Computed maximum atomic spin moment, distance to the site's neighbours, gap between filled and empty levels and change in volume per atom of point defects in crystals that contain indium

The table lists 7 point defects in crystals that contain indium together with their maximum atomic spin moment, distance to the site's neighbours, gap between filled and empty levels and change in volume per atom. All values were calculated with r2SCAN in VASP.

```
crystal     crystal structure                      defect  max. spin moment of an atom (μB)  mean distance to neighbours (Å)  gap between filled and empty levels (eV)  change in volume (%)
Al2GaIn2P5                 Cm  Pb-doped, cell of 30 atoms                               0.1                             2.69                                     0.264                  1.10
YScInN3                  P3m1  Pb-doped, cell of 24 atoms                               0.2                             2.44                                     0.000                  2.31
InP               zinc blende  Fe-doped, cell of 32 atoms                               3.6                             2.37                                     0.559                 -1.61
Al2InN3                  P3m1                      25% Pb                               0.4                             2.36                                     0.000                 12.50
ScInSi2O7                  C2  Cd-doped, cell of 44 atoms                               0.2                             2.32                                     0.055                  0.86
AlGa2InO6                  R3  Cd-doped, cell of 40 atoms                               0.1                             2.20                                     0.000                  2.81
AlInO3                    R32   N-doped, cell of 40 atoms                               0.5                             2.06                                     1.388                  0.53
```

On the whole, a larger change in volume per atom goes with a smaller gap between filled and empty levels in this table. A few crystals may not follow this. The tendency does not hold everywhere. Take Pb-doped Al2GaIn2P5 and Cd-doped ScInSi2O7. The change in volume per atom of Pb-doped Al2GaIn2P5 is 1.10 % and that of Cd-doped ScInSi2O7 is 0.86 %, so Pb-doped Al2GaIn2P5 has the larger change in volume per atom. Even so, the gap between filled and empty levels of Pb-doped Al2GaIn2P5 is larger than that of Cd-doped ScInSi2O7, 0.264 eV compared with 0.055 eV.